# A table of effective electron mass and band gap for crystals of two elements

In this example we computed the effective electron mass and band gap of 12 crystals of two elements. Every calculation used PBE+D4 and was run in VASP.

<table>
<tr><th>crystal</th><th>structure</th><th>electron mass (mₑ)</th><th>band gap (eV)</th></tr>
<tr><td>MgO</td><td>rock salt</td><td>0.35</td><td>4.7</td></tr>
<tr><td>Si3N4</td><td>Fd-3m</td><td>0.39</td><td>3.4</td></tr>
<tr><td>BeS</td><td>zinc blende</td><td>0.37</td><td>3.1</td></tr>
<tr><td>BeTe</td><td>zinc blende</td><td>0.35</td><td>1.9</td></tr>
<tr><td>AlP</td><td>zinc blende</td><td>0.32</td><td>1.6</td></tr>
<tr><td>AlAs</td><td>zinc blende</td><td>0.32</td><td>1.4</td></tr>
<tr><td>GaP</td><td>wurtzite</td><td>0.18</td><td>1.4</td></tr>
<tr><td>ZnTe</td><td>zinc blende</td><td>0.09</td><td>1.3</td></tr>
<tr><td>BP</td><td>zinc blende</td><td>0.31</td><td>1.2</td></tr>
<tr><td>BAs</td><td>zinc blende</td><td>0.30</td><td>1.2</td></tr>
<tr><td>CdTe</td><td>zinc blende</td><td>0.06</td><td>0.7</td></tr>
<tr><td>InP</td><td>zinc blende</td><td>0.05</td><td>0.6</td></tr>
</table>

When we sorted the crystals by effective electron mass, the band gap mostly rose along with it: where the effective electron mass was larger, the band gap was usually larger too. The trend breaks for BP and GaP. Although the effective electron mass of BP is larger (0.31 mₑ, compared with 0.18 mₑ for GaP), the band gap of BP is smaller (1.2 eV, compared with 1.4 eV).